A worked example: band gap and ionisation energy in films that contain sulfur

We calculated the band gap and ionisation energy of 9 films that contain sulfur with PBEsol, running the calculations in PySCF. The table gathers the results. The structures used here were relaxed beforehand with PBE, another method.

| crystal | crystal structure | film | band gap (eV) | ionisation energy (eV) |
|---|---|---|---|---|
| CdS(110) | zinc blende | 10.5 Å | 1.48 | 6.0 |
| Cd2SeS(11-20) | P3m1 | 6.4 Å | 1.86 | 5.9 |
| Zn2SeS(10-10) | P6_3mc | 3.4 Å | 2.23 | 5.8 |
| SnS(010) | Pnma | 6.0 Å | 0.90 | 5.3 |
| Hg3TeSeS(11-20) | P3m1 | 6.7 Å | 0.76 | 5.2 |
| Pb3SeS2(11-20) | P-3m1 | 8.6 Å | 1.24 | 4.7 |
| Sn2Pb3Se3S2(11-20) | R-3m | 6.4 Å | 0.24 | 4.3 |
| SnPb2TeS2(11-20) | P3m1 | 6.5 Å | 0.48 | 4.3 |
| La2Se2S(11-20) | P-6m2 | 9.3 Å | 1.02 | 3.8 |

There is a tendency here, though not a strict law. A higher ionisation energy generally goes with a larger band gap. Not every pair follows this rule. CdS(110) has a higher ionisation energy than Zn2SeS(10-10) (6.0 eV against 5.8 eV), yet its band gap is smaller: 1.48 eV against 2.23 eV.